**Worked example: longitudinal speed of sound, density and volume per atom of crystals that contain sulfur**

The following table collects the longitudinal speed of sound, density and volume per atom for 10 crystals that contain sulfur. Every entry comes from a calculation with MACE-MPA-0 in MACE.

| crystal | structure | longitudinal speed of sound (km/s) | density (g/cm³) | volume per atom (Å³) |
|---|---|---|---|---|
| HfSnS4 | I-4 | 1.823 | 3.66 | 32.160 |
| Ag4SO | P-43m | 3.221 | 5.89 | 22.548 |
| Zn2Cd2SeS3 | P3m1 | 4.221 | 4.58 | 24.030 |
| Zn3Cd5S8 | Cm | 4.342 | 4.42 | 23.826 |
| Mg3Se2S | Cmc2_1 | 5.037 | 2.81 | 25.872 |
| ZnS | wurtzite | 5.238 | 3.99 | 20.273 |
| MgZn4S5 | Imm2 | 5.409 | 3.56 | 20.783 |
| LuSc3S4 | Pm-3m | 5.968 | 4.99 | 18.223 |
| SiGeSN2 | Cm | 6.585 | 3.57 | 14.970 |
| Zr4SeC2S | P-3m1 | 6.724 | 6.46 | 16.060 |

Reading down the longitudinal speed of sound column, Zr4SeC2S has the highest value at 6.724 km/s, and HfSnS4 has the lowest at 1.823 km/s. Now compare longitudinal speed of sound with volume per atom. On the whole, the crystals with a higher longitudinal speed of sound are the ones whose volume per atom is smaller. Compare Mg3Se2S and Ag4SO. Mg3Se2S has the higher longitudinal speed of sound, 5.037 km/s against 3.221 km/s. But its volume per atom, 25.872 Å³, is larger than the 22.548 Å³ of Ag4SO.